### Screening results: surface energy and mean nearest-neighbour distance for films with (110) faces that contain iron

For this screening we calculated the surface energy and mean nearest-neighbour distance of 11 films with (110) faces that contain iron using MACE-MPA-0 as implemented in MACE 0.3.16, and the results are collected in the table.

| crystal | crystal structure | film | surface energy (J/m²) | mean nearest-neighbour distance (Å) |
|---|---|---|---|---|
| FePt2Mo(110) | P4/mmm | 7.7 Å | 2.21 | 2.646 |
| FeCoPt2(110) | Pmmm | 4.3 Å | 1.70 | 2.578 |
| MnFeNiPt(110) | P4mm | 9.5 Å | 1.94 | 2.524 |
| AlFe(110) | CsCl type | 8.2 Å | 1.75 | 2.498 |
| Fe5Ni4Pt(110) | Pmmm | 8.4 Å | 2.02 | 2.488 |
| V2MnFe(110) | P4/mmm | 6.0 Å | 2.56 | 2.434 |
| Fe2CoNi(110) | P4/mmm | 6.1 Å | 2.10 | 2.428 |
| Mn2FeCo(110) | F-43m | 4.0 Å | 2.17 | 2.381 |
| FeSi(110) | CsCl type | 13.5 Å | 1.73 | 2.363 |
| FeCoB(110) | Fmmm | 3.6 Å | 2.62 | 2.005 |
| MnFeB8(110) | P2/m | 10.0 Å | 1.99 | 1.755 |

We see no clear connection between the mean nearest-neighbour distance and the surface energy across these crystals. Take Mn2FeCo(110) and FeSi(110). Their mean nearest-neighbour distance is almost the same, 2.381 Å and 2.363 Å, but the surface energy comes out clearly different, 2.17 J/m² and 1.73 J/m².